## Computed volume per atom and elastic constant C12 of crystals that contain manganese

This page collects the volume per atom and elastic constant C12 of 17 crystals that contain manganese, as calculated with MACE-MPA-0 in MACE 0.3.16.

```
crystal                    volume per atom (Å³)  C12 (GPa)
SrMnPb2 (I4/mmm)                         30.677      23.07
SrMnIn2 (I4/mmm)                         26.751      17.56
MgMnSeS (R3m)                            19.463      49.66
MnCoSn2 (P6/mmm)                         17.874      65.29
Mn2NiHg3 (P4/mmm)                        17.429      81.85
RbMnF3 (cubic perovskite)                16.243      34.66
Mn3Fe3Sn2 (P-6m2)                        14.376      63.64
Mn3Cu3SbP2 (P-6)                         14.243      62.92
MnWAs (P4/nmm)                           14.203     113.37
MnNiPtGe (F-43m)                         14.033     170.02
MgMn2GaNi4 (R-3m)                        12.685     100.98
MnFeBi2O6 (R-3)                          12.578      98.84
MnCoIrSi (F-43m)                         12.496     205.19
MnCoNi2 (R3m)                            11.681     131.48
MnFeNi2 (F-43m)                          11.510     155.94
MnFe2Ni9 (P-3m1)                         11.244     139.38
MnMoB2 (I4_1md)                           9.389     138.89
```

- SrMnPb2 has the largest volume per atom in the table, at 30.677 Å³, while MnMoB2 has the smallest volume per atom, at 9.389 Å³.
- There is a general tendency here: where the volume per atom is larger, the elastic constant C12 is usually lower.
- This does not hold for MnNiPtGe and MnCoNi2. The volume per atom of MnNiPtGe is larger (14.033 Å³ against 11.681 Å³), but its elastic constant C12 of 170.02 GPa is higher than the 131.48 GPa of MnCoNi2.
- MnFeBi2O6 and MnCoIrSi have almost the same volume per atom (12.578 Å³ and 12.496 Å³), but their elastic constant C12 differs clearly: 98.84 GPa against 205.19 GPa.